Reading a table of crystals that contain aluminium: formation energy and volume per atom

Here 9 crystals that contain aluminium are set out with their formation energy and volume per atom. None of these figures is measured: each was computed with BLYP+D3(BJ) in SIESTA 5.4.2.

```
crystal,formation energy (eV/atom),volume per atom (Å³)
Al2In6SbAsP6 (Cm),-0.3161,25.950
AlGa3TlSb5 (R3m),-0.0535,30.933
AlInBiAs (Pmm2),-0.1396,30.205
Al2In2BiSbAs2 (Pmm2),-0.1949,29.474
AlGa3TlAs5 (R3m),-0.2661,24.713
AlInSbAs (Pmm2),-0.2567,28.720
AlGa3TlN5 (R3m),-0.5887,12.696
AlGa3TlP5 (R3m),-0.3335,21.926
AlIn3SbP3 (Aem2),-0.2791,26.651
```

The formation energy is highest for AlGa3TlSb5 (−0.0535 eV/atom) and lowest for AlGa3TlN5 (−0.5887 eV/atom). Crystals with a larger volume per atom tend, on the whole, to have a higher formation energy as well. Compare Al2In6SbAsP6 with AlGa3TlAs5: Al2In6SbAsP6 has the larger volume per atom, 25.950 Å³ as against 24.713 Å³, and yet its formation energy (−0.3161 eV/atom) is lower than that of AlGa3TlAs5 (−0.2661 eV/atom).